Using VASP 6.6.1 with PBE, the mean nearest-neighbour distance, work function, surface energy and density of states near the Fermi level were calculated for 11 films that contain palladium, and the table below presents them side by side.

<table>
<tr><th>crystal</th><th>crystal structure</th><th>film</th><th>mean nearest-neighbour distance (Å)</th><th>work function (eV)</th><th>surface energy (J/m²)</th><th>DOS within 0.2 eV of the Fermi level (states/eV per atom)</th></tr>
<tr><td>PdTeSe(11-20)</td><td>P3m1</td><td>9.9 Å</td><td>2.5339</td><td>4.6</td><td>0.528</td><td>0.291</td></tr>
<tr><td>PdSi(010)</td><td>Pnma</td><td>8.7 Å</td><td>2.4097</td><td>4.7</td><td>1.312</td><td>0.417</td></tr>
<tr><td>PdPb2(101)</td><td>I4/mcm</td><td>11.3 Å</td><td>2.8965</td><td>4.0</td><td>0.480</td><td>0.520</td></tr>
<tr><td>TiAgPd2(100)</td><td>Pmmn</td><td>6.9 Å</td><td>2.6863</td><td>4.5</td><td>1.294</td><td>0.608</td></tr>
<tr><td>NiPdTe4(010)</td><td>C2/m</td><td>6.0 Å</td><td>2.5573</td><td>4.7</td><td>0.502</td><td>0.672</td></tr>
<tr><td>PdSe2(111)</td><td>Pa-3</td><td>10.9 Å</td><td>2.5304</td><td>5.4</td><td>0.588</td><td>0.703</td></tr>
<tr><td>Co2Pd(10-10)</td><td>CdI2 type</td><td>6.8 Å</td><td>2.4272</td><td>4.7</td><td>1.885</td><td>1.126</td></tr>
<tr><td>PdIr(110)</td><td>P4/mmm</td><td>9.7 Å</td><td>2.6807</td><td>5.2</td><td>2.109</td><td>1.533</td></tr>
<tr><td>NiPd(10-10)</td><td>R-3m</td><td>6.2 Å</td><td>2.5001</td><td>4.9</td><td>1.622</td><td>1.583</td></tr>
<tr><td>Ni3Pd(100)</td><td>Pmmn</td><td>4.2 Å</td><td>2.4715</td><td>5.0</td><td>1.584</td><td>1.870</td></tr>
<tr><td>Pd2Pt(001)</td><td>I4/mmm</td><td>5.9 Å</td><td>2.7672</td><td>5.1</td><td>1.561</td><td>2.271</td></tr>
</table>

The two ends of the table in surface energy are PdIr(110), with 2.109 J/m², and PdPb2(101), with 0.480 J/m², the former having the highest surface energy and the latter the lowest surface energy. Crystals with a higher surface energy tend to have a higher density of states near the Fermi level as well, although this is a tendency rather than a strict rule.

A counterexample is provided by PdSi(010), whose surface energy of 1.312 J/m² is higher than the 0.502 J/m² of NiPdTe4(010), while its density of states near the Fermi level (0.417 states/eV per atom) is nevertheless lower than the 0.672 states/eV per atom of NiPdTe4(010). Another case runs against the tendency too. The surface energy of Co2Pd(10-10) is higher than that of Pd2Pt(001), 1.885 J/m² as against 1.561 J/m², but Co2Pd(10-10) shows a lower density of states near the Fermi level, 1.126 states/eV per atom as opposed to 2.271 states/eV per atom.